# Crystals of space group P3m1 that contain nitrogen: calculated density of states near the Fermi level, density and lattice parameter a

The entries of the following table give the density of states near the Fermi level, density and lattice parameter a of 6 crystals of space group P3m1 that contain nitrogen, as computed with r2SCAN in VASP.

```
crystal,DOS within 0.2 eV of the Fermi level (states/eV per atom),density (g/cm³),a (Å)
ZrTaWN3,0.43,12.6,3.1395
ZrW2MoN4,0.35,12.0,2.8943
TaVCN,0.63,10.6,2.9071
Ta2V3CN4,0.35,10.0,2.8539
Ga3AsN2,0.09,5.8,3.4385
B3SbN2,0.15,4.9,2.7109
```

Sorting the crystals by density of states near the Fermi level reveals a general tendency for the density to be higher where the density of states near the Fermi level is higher. The trend does not hold for every pair. For TaVCN the density of states near the Fermi level is 0.63 states/eV per atom, higher than the 0.43 states/eV per atom of ZrTaWN3, but the density of TaVCN is 10.6 g/cm³, which is lower than the 12.6 g/cm³ found for ZrTaWN3. For the 3 crystals that contain tantalum, the density of states near the Fermi level averages 0.47 states/eV per atom. The remaining entries average 0.20 states/eV per atom.